Results for point defects in crystals that contain zinc: distance to the site's neighbours and density of states near the Fermi level

For 6 point defects in crystals that contain zinc, the table reports the distance to the site's neighbours and density of states near the Fermi level as calculated with r2SCAN in the unnamed code.

| crystal | crystal structure | defect | mean distance to neighbours (Å) | DOS within 0.4 eV of the Fermi level (states/eV per atom) |
|---|---|---|---|---|
| Zn5Au | P-62m | 20% Al | 2.767 | 0.161 |
| ZnCu | R-3m | Ga-doped, cell of 32 atoms | 2.618 | 0.255 |
| ZnPb | CsCl type | Ag-doped, cell of 32 atoms | 3.158 | 0.421 |
| ZnCdO2 | R-3m | Au-doped, cell of 28 atoms | 2.382 | 0.107 |
| ZnAgPt2 | P4/mmm | Cd-doped, cell of 32 atoms | 2.803 | 0.361 |
| Mg6ZnCrO8 | P4/mmm | N-doped, cell of 32 atoms | 2.060 | 0.034 |

No crystal here exceeds Ag-doped ZnPb in distance to the site's neighbours (3.158 Å), and none falls below N-doped Mg6ZnCrO8 (2.060 Å). The density of states near the Fermi level and the distance to the site's neighbours mostly rise together: a higher density of states near the Fermi level usually comes with a larger distance to the site's neighbours. Against the trend, the distance to the site's neighbours of Ga-doped ZnCu is smaller than that of Zn5Au with 20% Al, 2.618 Å against 2.767 Å, although its density of states near the Fermi level is higher, 0.255 states/eV per atom against 0.161 states/eV per atom.